What follows are calculated bulk modulus, mean nearest-neighbour distance, longitudinal speed of sound and Poisson's ratio for 8 crystals of three elements. I did the calculations in SIESTA at the PBEsol+D3(BJ) level.

| crystal | bulk modulus (GPa) | mean nearest-neighbour distance (Å) | longitudinal speed of sound (km/s) | Poisson's ratio |
|---|---|---|---|---|
| GeSiC2 (P3m1) | 207.46 | 1.9089 | 9.62 | 0.181 |
| InAlN2 (P3m1) | 162.56 | 1.9495 | 6.88 | 0.303 |
| Na4BrCl3 (Pm-3m) | 28.39 | 2.7984 | 4.37 | 0.256 |
| In3As2P (Imm2) | 62.96 | 2.5689 | 4.32 | 0.305 |
| LaAgF4 (R-3m) | 71.16 | 2.3801 | 4.22 | 0.353 |
| Al3As2P (Imm2) | 78.95 | 2.3923 | 6.35 | 0.278 |
| Cs4SeS4 (P-43m) | 20.28 | 2.8756 | 2.84 | 0.318 |
| LuAl3O6 (R3) | 201.96 | 1.8969 | 7.54 | 0.265 |

Where the Poisson's ratio is higher, the longitudinal speed of sound is mostly lower. One case that goes against this is InAlN2 and Na4BrCl3: InAlN2 has the higher Poisson's ratio of the two (0.303 against 0.256), yet its longitudinal speed of sound of 6.88 km/s is higher than the 4.37 km/s of Na4BrCl3.